**Table of crystals of two elements with their computed maximum zone-centre phonon frequency without LO shift, minimum optical phonon frequency and volume per atom**

What you see in the table are the maximum zone-centre phonon frequency without LO shift, minimum optical phonon frequency and volume per atom of 14 crystals of two elements, calculated with PBE+rVV10L using VASP.

| crystal | max. phonon at Γ, no LO shift (cm⁻¹) | min. optical phonon at Γ (cm⁻¹) | volume per atom (Å³) |
|---|---|---|---|
| TaAl (P4/mmm) | 300.83 | 213.95 | 16.72 |
| Mg2Sn (antifluorite) | 210.77 | 186.97 | 26.24 |
| LiRh (WC type) | 431.72 | 179.47 | 13.22 |
| SnO (P4/nmm) | 443.89 | 109.79 | 17.86 |
| La3In (Cu3Au type) | 103.50 | 38.91 | 32.02 |
| Cu3Au (Cu3Au type) | 213.19 | 118.81 | 13.31 |
| Si5Sn (P3m1) | 479.26 | 63.65 | 22.60 |
| Ag3Au (Cu3Au type) | 163.13 | 98.30 | 17.42 |
| ZrSe2 (CdI2 type) | 242.72 | 95.30 | 25.59 |
| Mg2Ge (antifluorite) | 249.47 | 211.87 | 21.96 |
| AlCu (P4/mmm) | 254.62 | 229.13 | 13.46 |
| LuB2 (P6/mmm) | 681.08 | 355.18 | 11.12 |
| La3Pb (Cu3Au type) | 103.40 | 72.22 | 32.29 |
| HfSe2 (CdI2 type) | 214.61 | 92.48 | 25.40 |

In general, a higher minimum optical phonon frequency comes with a smaller volume per atom in this table, with some exceptions. One pair that breaks the pattern is Mg2Sn and Ag3Au. The minimum optical phonon frequency of Mg2Sn is 186.97 cm⁻¹ and that of Ag3Au is 98.30 cm⁻¹, yet the volume per atom of Mg2Sn, 26.24 Å³, is larger than the 17.42 Å³ of Ag3Au. The volume per atom is largest for La3Pb (32.29 Å³) and smallest for LuB2 (11.12 Å³).